The table lists 10 crystals of space group C2/m that contain selenium with their band gap, effective electron mass and mean nearest-neighbour distance. All values were calculated with PBE in VASP.

```
crystal      band gap (eV)  electron mass (mₑ)  mean nearest-neighbour distance (Å)
Pb12TeSeS10           0.41               0.161                                3.006
Ba2LaNbSe6            0.43               0.418                                2.772
Mg6ZnCdSe8            0.54               0.225                                2.736
Mg6ZnGeSe8            0.64               0.255                                2.741
Ca4SeCI2              0.90               0.530                                2.780
Lu4HfSe4O4            0.92               0.325                                2.347
HgPtSe2               1.07               0.249                                2.490
LuAlSe3               1.25               0.528                                2.588
Cd2SeSO8              1.98               0.436                                1.697
MgCdSe2O8             2.23               0.412                                1.751
```

An inverse trend is visible. Crystals with a larger mean nearest-neighbour distance mostly show a smaller band gap. Compare Ca4SeCI2 and Mg6ZnCdSe8. The mean nearest-neighbour distance of Ca4SeCI2 is larger, at 2.780 Å against 2.736 Å. Yet its band gap is larger: 0.90 eV against 0.54 eV.

The band gap spans a range from 0.41 eV for Pb12TeSeS10 to 2.23 eV for MgCdSe2O8. The 3 crystals that contain oxygen have a mean band gap of 1.71 eV. For the others, the mean is 0.75 eV.